Using PBE+D3(BJ) as implemented in the unnamed plane-wave code, we computed the lattice parameter c and volume per atom of 7 crystals of space group P-31m. The table below summarizes these values. The column for mean atomic mass is derived from each formula and does not depend on the calculations.

| crystal | c (Å) | mean atomic mass (u) | volume per atom (Å³) |
|---|---|---|---|
| GeSn2Se6 | 6.03 | 87.1 | 24.648 |
| ScVCl6 | 6.07 | 38.6 | 25.125 |
| ScVBr6 | 6.31 | 71.9 | 29.156 |
| Zr2HfSe6 | 6.05 | 92.8 | 24.322 |
| ZrHf2Se6 | 6.07 | 102.4 | 24.308 |
| ScVF6 | 5.51 | 26.2 | 14.881 |
| ScVI6 | 6.67 | 107.2 | 35.600 |

- The largest volume per atom in the table belongs to ScVI6 (35.600 Å³), and the smallest belongs to ScVF6 (14.881 Å³).
- There is a broad tendency for the volume per atom to be larger in crystals whose lattice parameter c is larger.
- An exception is ZrHf2Se6: its lattice parameter c is larger than that of GeSn2Se6 (6.07 Å against 6.03 Å), yet its volume per atom is smaller (24.308 Å³ against 24.648 Å³).